Computed formation energy and volume per atom for crystals of three elements

What follows is a set of 11 crystals of three elements, with the formation energy and volume per atom of each worked out by calculation with PBE+D3(BJ) in VASP 6.6.1.

| crystal | formation energy (eV/atom) | volume per atom (Å³) |
|---|---|---|
| AlCuO2 (I-42d) | −1.9005 | 11.01 |
| Mo2SeS3 (Cm) | −0.9240 | 17.89 |
| TaSbCl (P3m1) | −0.4075 | 21.45 |
| Hf2TiSe6 (C2/m) | −1.2493 | 23.03 |
| TaNbCl8 (C2) | −1.4015 | 24.46 |
| Nb4Te7Se (Pm) | −0.4612 | 24.85 |
| ScCuBr4 (C2/m) | −1.3669 | 26.03 |
| GeSnP2 (R3m) | 0.0858 | 26.23 |
| Al2BiSb (P4mm) | 0.0870 | 26.64 |
| CuAgI2 (P2_1/m) | −0.3227 | 27.64 |
| Hg3Te2Se (P3m1) | −0.0979 | 33.26 |

As a loose trend, the volume per atom is larger in those crystals whose formation energy is higher. The trend is not without exceptions. The formation energy of TaSbCl is higher than that of ScCuBr4, −0.4075 eV/atom compared with −1.3669 eV/atom, but the volume per atom of TaSbCl is smaller: 21.45 Å³ against 26.03 Å³. Mo2SeS3 and TaNbCl8 break the pattern too: Mo2SeS3 has the higher formation energy (−0.9240 eV/atom against −1.4015 eV/atom), yet its volume per atom, at 17.89 Å³, is smaller than that of TaNbCl8 (24.46 Å³). No crystal in the table has a volume per atom above that of Hg3Te2Se, which comes to 33.26 Å³, and none falls below that of AlCuO2, at 11.01 Å³.